For 14 cobalt-doped crystals, the distance to the site's neighbours and change in volume per atom were calculated with MACE-MPA-0 in MACE 0.3.16 and collected in the table below.

| crystal | crystal structure | defect | mean distance to neighbours (Å) | change in volume (%) |
|---|---|---|---|---|
| AlInIr6 | P4/mmm | Co-doped, cell of 32 atoms | 2.7919 | -0.567 |
| Sc3GaN4 | R-3m | Co-doped, cell of 32 atoms | 2.1290 | -0.842 |
| Mn4Al11 | P-1 | Co-doped, cell of 30 atoms | 2.6036 | -0.432 |
| CaCuH3 | cubic perovskite | Co-doped, cell of 40 atoms | 1.6634 | -1.167 |
| GaInSbN | R3m | Co-doped, cell of 28 atoms | 1.8086 | -3.449 |
| LiGaSe2 | P-4m2 | Co-doped, cell of 32 atoms | 2.4177 | -1.103 |
| Cr3Si | Pm-3n | Co-doped, cell of 32 atoms | 2.6079 | -0.445 |
| LaRu4P12 | Im-3 | Co-doped, cell of 34 atoms | 2.2878 | -1.176 |
| MnAl6 | Cmcm | Co-doped, cell of 28 atoms | 2.5486 | -0.198 |
| ZnO | zinc blende | Co-doped, cell of 32 atoms | 2.0046 | -0.104 |
| ZrNi2Si2 | I4/mmm | Co-doped, cell of 25 atoms | 2.2509 | -0.169 |
| HfNi2Si2 | I4/mmm | Co-doped, cell of 25 atoms | 2.2505 | -0.119 |
| FeNiB2 | Amm2 | Co-doped, cell of 24 atoms | 2.1157 | -0.029 |
| Ta | bcc | Co-doped, cell of 32 atoms | 2.7928 | -1.689 |

The change in volume per atom and the distance to the site's neighbours showed no clear relation in this table. Co-doped FeNiB2 came out with the largest change in volume per atom (-0.029 %), while Co-doped GaInSbN had the smallest (-3.449 %). Although Co-doped CaCuH3 and Co-doped LaRu4P12 were close in change in volume per atom, at -1.167 % and -1.176 %, their distances to the site's neighbours of 1.6634 Å and 2.2878 Å were clearly apart.